The table below lists the density and mean nearest-neighbour distance of 13 crystals that contain bromine, calculated with PET-MAD-S 1.6 in UPET. The mean atomic mass is not a result of the calculations but follows directly from the formula.

```
crystal       structure  density (g/cm³)  mean atomic mass (u)  mean nearest-neighbour distance (Å)
LiScBr2N2        P2_1/c             2.81                  40.0                               2.0177
NaBrF2             R-3m             3.20                  35.2                               2.0225
ZnCd2Br4F2         Immm             4.36                  72.0                               2.3403
Na2BrN            P-6m2             2.73                  35.0                               2.4297
Sr2Bi2BrClO4       Amm2             6.19                  77.3                               2.4818
Al2GaBr9          P-3m1             3.63                  70.2                               2.5141
RbBr2F           P4/mmm             3.66                  66.1                               2.5170
NaBr2Cl          P4/mmm             2.77                  54.6                               2.5580
AgBr          rock salt             6.41                  93.9                               2.8976
PbBr2          P4_2/mnm             5.26                 122.3                               3.0286
SrSbBr             Fdd2             4.53                  96.4                               3.0390
Rb3Na2Br5        I4/mmm             3.24                  70.2                               3.1746
Tl2BrCl            P4mm             7.20                 131.0                               3.3798
```

- In general, a larger mean nearest-neighbour distance goes with a higher mean atomic mass in this table, though not in every case.
- This does not hold for NaBr2Cl and ZnCd2Br4F2. The mean nearest-neighbour distance of NaBr2Cl is larger (2.5580 Å against 2.3403 Å), while its mean atomic mass is lower (54.6 u against 72.0 u).
- Of all entries, Tl2BrCl has the largest mean nearest-neighbour distance (3.3798 Å) and LiScBr2N2 the smallest (2.0177 Å).